# Calculated work function and density of states near the Fermi level of films with (001) faces

The table lists the work function and density of states near the Fermi level of 13 films with (001) faces, which we calculate with r2SCAN in the unnamed plane-wave code.

```
crystal	crystal structure	film	work function (eV)	DOS within 0.2 eV of the Fermi level (states/eV per atom)
TiC(001)	rock salt	8.6 Å	4.431	0.16
Ag(001)	fcc	8.2 Å	4.113	0.26
NiSi(001)	P2_13	6.7 Å	4.650	0.35
CoNiSiGe(001)	–	9 Å, Co at the surface	4.539	0.42
AlFe4Si2(001)	–	10 Å, Si at the surface	4.532	0.50
YNi(001)	–	11 Å, Ni at the surface	3.098	0.56
LuScS2(001)	–	11 Å, Sc at the surface	2.778	0.59
Al2Co(001)	I4/mmm	16.6 Å	2.836	0.64
TiSi2(001)	Fddd	4.2 Å	3.860	0.67
ScC(001)	rock salt	18.5 Å	4.325	0.73
IrO2(001)	Pa-3	12.2 Å	5.523	0.75
Al2CoNi(001)	P2_1	4.6 Å	4.229	0.76
Nb2W(001)	–	10 Å, Nb at the surface	3.865	1.15
```

Sorting by work function leaves the density of states near the Fermi level without a clear pattern.